**Crystals that contain boron: formation energy, minimum optical phonon frequency and minimum direct gap**

The table below lists formation energy, minimum optical phonon frequency and minimum direct gap for 15 crystals that contain boron. All values were calculated at the PBEsol level with the unnamed code.

```
crystal      structure  formation energy (eV/atom)  min. optical phonon at Γ (cm⁻¹)  minimum direct gap (eV)
ScBO3             R-3c                       -3.09                              174                      4.3
LiSiBO4            I-4                       -2.65                              260                      7.0
Ca3BPO3       P6_3/mmc                       -2.42                               81                      2.5
GaBO3             R-3c                       -2.20                              214                      4.2
ScAl2B2N5          R3m                       -0.99                              -88                      2.8
Li2InBS4           I-4                       -0.88                              106                      3.0
YAlBN3            P3m1                       -0.76                             -193                      2.1
SrB2C2          I4/mcm                       -0.31                              143                      0.5
AlBP2            P-4m2                       -0.25                              180                      0.6
ScBAsP             R3m                       -0.19                               19                      0.7
Al5B2Sb2As5        R3m                       -0.16                               37                      0.8
Ga2BSbAs2         P3m1                       -0.05                               54                      0.7
Al2BSb2As           Cm                        0.03                               67                      0.8
GaB2SbAs2         P3m1                        0.13                               65                      0.3
B4Sb3As           Amm2                        0.31                               94                      0.7
```

Crystals with a larger minimum direct gap tend to have a lower formation energy, though not in every case. Al2BSb2As and SrB2C2 do not follow this tendency. Al2BSb2As has the larger minimum direct gap (0.8 eV against 0.5 eV), but its formation energy (0.03 eV/atom) is higher than that of SrB2C2 (-0.31 eV/atom). Where the table lists a negative phonon frequency, that frequency is imaginary, and the corresponding structure is not stable in this form.